**Computed Young's modulus and volume per atom of selected crystals of space group Pm-3m**

For 11 crystals of space group Pm-3m, the Young's modulus and volume per atom were calculated with VASP 6.6.1 at the PBEsol level and are given in the table.

```
crystal	Young's modulus (GPa)	volume per atom (Å³)
K3IO	35	29.2
K4Cl3F	28	28.3
Sr3MgSe4	74	27.9
CsRb3H4	21	27.4
Na8Se3O	35	22.8
Mg8Ge3Pb	89	22.7
RbK3F4	43	19.7
HgPb3F8	62	16.3
CaPb3F8	74	16.1
AlIn3N4	294	11.7
TiTa3C4	563	10.7
```

With 563 GPa, TiTa3C4 has the highest Young's modulus in the table, while CsRb3H4 has the lowest, 21 GPa. Crystals with a higher Young's modulus mostly have a smaller volume per atom. K3IO has a higher Young's modulus than CsRb3H4 (35 GPa against 21 GPa), but its volume per atom is larger (29.2 Å³ against 27.4 Å³).